# Density and lattice parameter a in crystals with the Heusler structure, computed values

Below are 8 crystals with the Heusler structure. We calculated their density and lattice parameter a with LDA, using GPAW. The mean atomic mass is taken from the formula. It is not a result of the calculations.

\begin{tabular}{lrrr}
\hline
crystal & mean atomic mass (u) & density (g/cm³) & a (Å) \\
\hline
TiInAu2 & 139.2 & 13.426 & 6.5058 \\
TiGaAu2 & 127.9 & 13.322 & 6.3416 \\
TiZnIr2 & 124.4 & 15.271 & 6.0043 \\
TiAlAu2 & 117.2 & 12.248 & 6.3350 \\
ZrZnCu2 & 70.9 & 8.496 & 6.0531 \\
MgAlAg2 & 66.8 & 6.928 & 6.3496 \\
ZrAlNi2 & 58.9 & 7.261 & 5.9954 \\
Al2NiAg & 55.1 & 6.861 & 5.9768 \\
\hline
\end{tabular}

Crystals with a higher mean atomic mass tend to have a larger lattice parameter a as well. Take TiZnIr2 and MgAlAg2. The mean atomic mass of TiZnIr2 is higher (124.4 u vs. 66.8 u), but its lattice parameter a is smaller (6.0043 Å vs. 6.3496 Å). This goes against the trend. 3 crystals in the table contain gold. Their mean lattice parameter a is 6.3941 Å. For the others, the mean is 6.0758 Å. Compared with measurements, LDA usually underestimates volumes slightly. Densities are therefore slightly overestimated.